# Volumes per atom calculated for crystals of two elements

Listed here are 10 crystals of two elements together with their volumes per atom, which were obtained from PBE calculations in VASP. The mean atomic mass is not a calculated result but follows directly from the chemical formula.

\begin{tabular}{lrr}
\hline
crystal & mean atomic mass (u) & volume per atom (Å³) \\
\hline
BiTe3 (Cu3Au type) & 148 & 29.34 \\
Ge5P (I4/mmm) & 66 & 23.14 \\
Ta2S3 (Pm-3m) & 92 & 21.15 \\
Ti2Si (cubic Laves) & 41 & 16.12 \\
Ti2Ga3 (P4/mmm) & 61 & 23.97 \\
RbW2 (P-3m1) & 151 & 25.22 \\
BeH (Pnma) & 5 & 6.79 \\
Ga2Se (P6\_3/mmc) & 73 & 22.15 \\
YNb2 (I4/mmm) & 92 & 22.37 \\
NbTe7 (P-3m1) & 123 & 37.65 \\
\hline
\end{tabular}

There is a general tendency for the volume per atom to be larger where the mean atomic mass is higher. An exception is Ta2S3: its mean atomic mass (92 u) is higher than that of Ti2Ga3 (61 u), yet its volume per atom, 21.15 Å³, is smaller than that of Ti2Ga3 (23.97 Å³). Among these crystals, NbTe7 has the largest volume per atom, 37.65 Å³, and BeH the smallest volume per atom, 6.79 Å³.